I ran PBE calculations in FLEUR for 13 crystals that contain silver, and the table gives the density of states near the Fermi level and Fermi velocity that came out of them. For the structures themselves I relied on a prior relaxation with PBEsol. Unlike the other columns, the mean atomic mass follows from the formula alone.

| crystal | DOS within 0.2 eV of the Fermi level (states/eV per atom) | mean Fermi velocity (×10⁵ m/s) | mean atomic mass (u) |
|---|---|---|---|
| InAg2Sb (P4/mmm) | 0.36 | 9.54 | 113.08 |
| Al2CuAg (P-3m1) | 0.39 | 10.04 | 56.34 |
| Cu2AgPt (R-3m) | 0.33 | 9.01 | 107.51 |
| LiAg (I4_1/amd) | 0.32 | 8.91 | 57.41 |
| CuAgIrRu (P3m1) | 0.75 | 4.74 | 116.18 |
| NiAgRu2 (P4/mmm) | 1.29 | 3.18 | 92.18 |
| Ag3Bi (Cu3Au type) | 0.29 | 11.01 | 133.15 |
| AlCu2Ag (F-43m) | 0.27 | 12.36 | 65.49 |
| CoAg2Sn (Heusler) | 1.03 | 2.87 | 98.35 |
| Sc2AgAu (Heusler) | 0.80 | 4.06 | 98.69 |
| CoAg3 (Pmmm) | 0.96 | 2.85 | 95.64 |
| AgPd2Sn (F-43m) | 0.38 | 9.47 | 109.86 |
| AgBi (P4/mmm) | 0.38 | 11.64 | 158.43 |

Of all the crystals here, AlCu2Ag has the highest Fermi velocity (12.36 ×10⁵ m/s), while CoAg3 has the lowest (2.85 ×10⁵ m/s). On the whole, the density of states near the Fermi level is lower where the Fermi velocity is higher, though not in every case.

Compare Al2CuAg with LiAg. Although Al2CuAg has the higher Fermi velocity, 10.04 ×10⁵ m/s against 8.91 ×10⁵ m/s, its density of states near the Fermi level of 0.39 states/eV per atom is higher than that of LiAg, 0.32 states/eV per atom. Comparing AgBi with Cu2AgPt gives another exception. With 11.64 ×10⁵ m/s against 9.01 ×10⁵ m/s, the Fermi velocity of AgBi is higher, whereas its density of states near the Fermi level is higher: 0.38 states/eV per atom against 0.33 states/eV per atom.